Crystals that contain oxygen and their elastic constant C13 and minimum direct gap

Here we collect 11 crystals that contain oxygen. For each one the table gives the elastic constant C13 and minimum direct gap, calculated with LDA using GPAW.

```
crystal,structure,C13 (GPa),minimum direct gap (eV)
ScAlO3,R32,141,4.5
GaCuO2,R-3m,136,1.8
LaScAlBiO6,R3,84,2.9
KScO2,R-3m,52,4.0
KYO2,R-3m,44,4.1
SiSn3O8,R-3,130,1.8
Ca2ZrPbO6,P4/mmm,81,2.7
CaTaNO2,P4/mmm,99,0.3
ZrGeO4,I-4m2,148,3.5
KLaO2,R-3m,40,3.6
La2YAlO6,R-3,104,4.3
```

The highest elastic constant C13 in the table belongs to ZrGeO4 (148 GPa). The lowest elastic constant C13 belongs to KLaO2 (40 GPa). Sorting by elastic constant C13 does not bring any clear order into minimum direct gap for this set.